### Crystals of two elements: density and volume per atom

Here we have 17 crystals of two elements, and the table gives their density and volume per atom as we calculate them with r2SCAN in VASP 6.6.1.

| crystal | density (g/cm³) | volume per atom (Å³) |
|---|---|---|
| ThIr5 (P6/mmm) | 18.661 | 17.7 |
| Ag3W5 (C2/m) | 15.777 | 16.4 |
| WO (Pm-3m) | 14.157 | 11.7 |
| Nb7Pt6 (R-3m) | 13.670 | 17.0 |
| InAu (CsCl type) | 12.459 | 20.8 |
| Hf2S (P6_3/mmc) | 11.186 | 19.2 |
| Ag3Pb (Fm-3m) | 10.943 | 20.1 |
| CdPd (CsCl type) | 10.628 | 17.1 |
| GaRh (CsCl type) | 10.565 | 13.6 |
| MgTa (CsCl type) | 9.299 | 18.3 |
| CrN (P6_3mc) | 6.742 | 8.1 |
| CuF (zinc blende) | 5.002 | 13.7 |
| GaF3 (R-3c) | 4.563 | 11.5 |
| CaCd (CsCl type) | 4.523 | 28.0 |
| TiS (P4/nmm) | 4.090 | 16.2 |
| TiS2 (P4_2/nmc) | 3.389 | 18.3 |
| GaH3 (Fd-3m) | 2.485 | 12.2 |

We find no clear link between density and volume per atom across this table. The density follows from two numbers: the mean atomic mass and the volume per atom. Dividing the first, in u, by the second, in Å³, and multiplying by 1.6605 gives g/cm³.